The table lists the substitution energy and change in volume per atom of 17 gallium-doped crystals that contain sulfur, calculated with PBEsol in VASP.

```
crystal,crystal structure,defect,substitution energy (eV),change in volume (%)
Zn4CdSe4S,R3m,"Ga-doped, cell of 30 atoms",1.086,1.4
Zn3Al2S6,R3,"Ga-doped, cell of 33 atoms",1.552,1.3
Zn3Hg2Te3S2,R3m,"Ga-doped, cell of 30 atoms",0.810,0.9
ZnS,P6_3mc,"Ga-doped, +1.6% biaxial strain in the (0001) plane, cell of 32 atoms",1.501,0.5
MgHg2Te2S,P3m1,"Ga-doped, cell of 24 atoms",1.231,0.2
Al2CS,P3m1,"Ga-doped, cell of 36 atoms",0.798,0.1
Zn3CdSeS3,R3m,"Ga-doped, cell of 32 atoms",1.012,0.0
Cd2SeS,P3m1,"Ga-doped, cell of 32 atoms",0.644,-0.2
Li2GePbS4,I-42m,"Ga-doped, cell of 32 atoms",0.520,-0.2
Cd3TeSeS,P3m1,"Ga-doped, cell of 36 atoms",0.828,-0.3
CdS,wurtzite,"Ga-doped, cell of 36 atoms",0.665,-0.3
Cd4TeSeS2,P3m1,"Ga-doped, cell of 32 atoms",0.610,-0.3
CsRbSCl6,F-43m,"Ga-doped, cell of 36 atoms",-2.657,-0.4
Cd3Hg3SeS5,P3m1,"Ga-doped, cell of 36 atoms",-0.733,-0.6
Cu2HgSnS4,I-42m,"Ga-doped, cell of 32 atoms",-0.634,-1.8
Sr2SnS4,Ama2,"Ga-doped, cell of 28 atoms",0.707,-1.8
MgPbSeS,R3m,"Ga-doped, cell of 28 atoms",0.771,-1.9
```

Where the change in volume per atom is larger, the substitution energy is mostly higher too. Compare Ga-doped Li2GePbS4 with Ga-doped MgPbSeS: the change in volume per atom is -0.2 % against -1.9 %, so larger for Ga-doped Li2GePbS4, while the substitution energy of Ga-doped Li2GePbS4 is lower, 0.520 eV against 0.771 eV.

The largest change in volume per atom belongs to Ga-doped Zn4CdSe4S and the smallest change in volume per atom to Ga-doped MgPbSeS. Averaged over the 5 crystals that contain zinc, the change in volume per atom is 0.8 %. The remaining crystals average -0.6 %. Energies are given for neutral defects, taking the pure elements as the source and sink of atoms.